**Survey of net spin moments per atom in crystals of space group I-43m**

This table brings together the net spin moments per atom of 12 crystals of space group I-43m. The numbers come from calculations with r2SCAN in VASP. Before these calculations, all structures had been relaxed with PBE+U. One column, the mean atomic mass, is simply worked out from the formula rather than calculated.

| crystal | net moment per atom (μB) | mean atomic mass (u) |
|---|---|---|
| K3CrO3 | 0.0 | 31.04 |
| Mn3Pd4O6F6 | 0.2 | 42.13 |
| Mn4Co3O6F6 | 0.4 | 31.92 |
| Sc4Ni3O6F6 | 0.1 | 29.78 |
| Mn3P4O6F6 | 0.3 | 26.25 |
| Ga4Ni3O6F6 | 0.1 | 35.00 |
| Mn3Al4O6F6 | 0.8 | 25.41 |
| Mn3Cr4O6F6 | 1.4 | 30.67 |
| Cr6Cd4O13 | 0.8 | 42.16 |
| Sr4Mn6MoO16 | 0.9 | 38.22 |
| Mg3Cr4O6F6 | 0.6 | 25.84 |
| CrTl3O3 | 0.0 | 101.88 |

For the 6 entries that contain manganese, the mean net spin moment per atom comes to 0.7 μB, while the remaining crystals average 0.3 μB. Across this set, knowing the net spin moment per atom of a crystal says little about its mean atomic mass.